## Table of effective electron mass, minimum direct gap and effective hole mass for crystals of space group Pbam

The following effective electron mass, minimum direct gap and effective hole mass of 6 crystals of space group Pbam were calculated with VASP at the PBE level. Mean atomic masses are taken from the formulas, not from the calculations.

| crystal | electron mass (mₑ) | minimum direct gap (eV) | mean atomic mass (u) | hole mass (mₑ) |
|---|---|---|---|---|
| Nb2Pd3S8 | 0.82 | 0.9 | 59 | 0.8 |
| TiCd2O4 | 0.27 | 1.4 | 48 | 1.2 |
| Sr2ZrO4 | 0.72 | 3.5 | 47 | 1.4 |
| Ca2HfO4 | 0.66 | 3.9 | 46 | 1.5 |
| Ca2PbO4 | 0.38 | 1.7 | 50 | 1.9 |
| Ca2GeO4 | 0.39 | 2.8 | 31 | 2.0 |

As a rule, though not strictly, the minimum direct gap falls as the mean atomic mass rises in this table. The tendency does not hold for Sr2ZrO4 and Ca2GeO4. With a higher mean atomic mass (47 u against 31 u), Sr2ZrO4 still has a larger minimum direct gap (3.5 eV against 2.8 eV). The minimum direct gaps span 0.9 eV (Nb2Pd3S8) to 3.9 eV (Ca2HfO4).